The table lists band gap, ionisation energy and electron affinity for 6 films that contain lead. All values were calculated at the HSE06 level with VASP. Structure relaxation was carried out with r2SCAN prior to the calculations reported here.

```
crystal           crystal structure    film  band gap (eV)  ionisation energy (eV)  electron affinity (eV)
PbO2(100)                    rutile   5.0 Å           1.87                     8.7                    6.86
CdPb4Te5(110)                  I4/m  21.2 Å           1.00                     4.8                    3.85
SnPbTe2(110)                 P4/mmm   9.6 Å           0.74                     4.4                    3.68
Sn4PbTe4Se(100)              I4/mmm   4.4 Å           1.52                     5.0                    3.47
SnPb4Te5(11-20)                R-3m   4.5 Å           1.55                     5.0                    3.47
CdPb4Te4S(11-20)                R3m   4.4 Å           1.86                     5.3                    3.42
```

The data show a general tendency for ionisation energy to increase as band gap increases. Mean ionisation energy: 4.8 eV for the 3 crystals that contain tin, 6.3 eV for the rest. The largest value of ionisation energy belongs to PbO2(100) (8.7 eV), the smallest to SnPbTe2(110) (4.4 eV).